Ionisation energy, band gap and electron affinity computed for a set of sheets that contain iodine

Calculations with HSE06@PBE in GPAW gave the ionisation energy, band gap and electron affinity of the 11 sheets that contain iodine listed here. The geometries had been relaxed with a different method, PBE+D3(BJ), prior to these calculations.

\begin{tabular}{lrrrr}
\hline
crystal & form & ionisation energy (eV) & band gap (eV) & electron affinity (eV) \\
\hline
Li4I2O & 2 layers & 6.7 & 5.534 & 1.140 \\
LaIO & single layer & 7.2 & 5.343 & 1.842 \\
YIO & 3 layers & 6.9 & 4.595 & 2.256 \\
SnPbI4 & 2 layers & 6.3 & 2.762 & 3.544 \\
CdI2 & turned 180°, I over a deeper I & 6.8 & 3.153 & 3.666 \\
BiI3 & 2 layers & 6.8 & 3.139 & 3.710 \\
BiSbI6 & 3 layers & 6.5 & 2.781 & 3.718 \\
NbI2O & 2 layers & 5.5 & 1.608 & 3.885 \\
NbIBrO & single layer & 5.8 & 1.640 & 4.187 \\
BiSbSe2I2 & 2 layers & 6.5 & 2.034 & 4.433 \\
SI2O6 & single layer & 8.3 & 3.349 & 4.924 \\
\hline
\end{tabular}

At 4.924 eV, SI2O6 showed the largest electron affinity of the table. Li4I2O showed the smallest electron affinity, at 1.140 eV. Crystals with a larger electron affinity mostly had a smaller band gap.

Against this tendency, the band gap of SI2O6 (3.349 eV) was larger than that of SnPbI4 (2.762 eV), even though its electron affinity was larger (4.924 eV against 3.544 eV). The comparison of BiSbSe2I2 with NbI2O gave another exception. BiSbSe2I2 had the larger electron affinity, at 4.433 eV against 3.885 eV, and yet its band gap was larger, at 2.034 eV against 1.608 eV.